### Calculated formation energy, density of states near the Fermi level, mean nearest-neighbour distance and density for crystals that contain lead

The 9 crystals that contain lead in this table are compared by formation energy, density of states near the Fermi level, mean nearest-neighbour distance and density. The calculations used PBEsol and were run in SIESTA 5.4.2.

| crystal | formation energy (eV/atom) | DOS within 0.2 eV of the Fermi level (states/eV per atom) | mean nearest-neighbour distance (Å) | density (g/cm³) |
|---|---|---|---|---|
| Cd3PbS4 (Pm-3m) | −0.560 | 0.137 | 2.776 | 6.525 |
| TaPbO3 (cubic perovskite) | −2.200 | 0.424 | 2.189 | 10.953 |
| HgPbTeS (P4/mmm) | −0.368 | 0.329 | 2.921 | 8.897 |
| Na2PbClF6 (Fm-3m) | −1.746 | 0.769 | 2.403 | 3.283 |
| HgPb (WC type) | −0.026 | 0.387 | 3.228 | 12.878 |
| Zn2PbBi (Pm) | 0.161 | 0.379 | 2.792 | 9.816 |
| AgAuPb4 (I422) | −0.025 | 0.361 | 3.019 | 12.352 |
| PdPb2 (I4/mcm) | −0.208 | 0.487 | 2.959 | 12.319 |
| CuPb2O3 (Immm) | −0.969 | 0.150 | 2.154 | 9.835 |

No crystal in the table exceeds the formation energy of Zn2PbBi, which is 0.161 eV/atom, and none falls below that of TaPbO3, which is −2.200 eV/atom. As a rule, a higher formation energy goes with a larger mean nearest-neighbour distance, though not in every case. Compare Zn2PbBi (formation energy 0.161 eV/atom, mean nearest-neighbour distance 2.792 Å) with HgPb (formation energy −0.026 eV/atom, mean nearest-neighbour distance 3.228 Å). The formation energy is higher for Zn2PbBi, but the mean nearest-neighbour distance is smaller, contrary to the tendency.